Density, mean nearest-neighbour distance and band gap across crystals of space group R3

For 7 crystals of space group R3, the density, mean nearest-neighbour distance and band gap given below were calculated at the PBE level using VASP.

| crystal | density (g/cm³) | mean nearest-neighbour distance (Å) | band gap (eV) |
|---|---|---|---|
| Al2Ga5BiO12 | 6.35 | 1.955 | 1.90 |
| MgZn2O3 | 4.56 | 1.994 | 1.45 |
| HfTiInCuO6 | 6.86 | 1.997 | 1.09 |
| HfZn2PbO6 | 8.23 | 2.037 | 1.41 |
| Ti2Ni2As3F3 | 4.19 | 2.133 | 0.00 |
| Ga6SbAs4P | 4.99 | 2.464 | 0.15 |
| Ag6BiSbSe6 | 6.68 | 2.618 | 0.71 |

In terms of band gap, Al2Ga5BiO12 (1.90 eV) and Ti2Ni2As3F3 (0.00 eV) mark the two ends of the range. Mean nearest-neighbour distance and band gap broadly run against each other in this set, with a larger mean nearest-neighbour distance usually matched by a smaller band gap. Ag6BiSbSe6 and Ti2Ni2As3F3 run against this tendency. The mean nearest-neighbour distance of Ag6BiSbSe6 is larger (2.618 Å against 2.133 Å), yet its band gap is larger (0.71 eV against 0.00 eV). Of the crystals listed, 4 contain oxygen. Their mean band gap is 1.46 eV, while that of the others is 0.29 eV.

Band gaps calculated with PBE are usually smaller than measured values.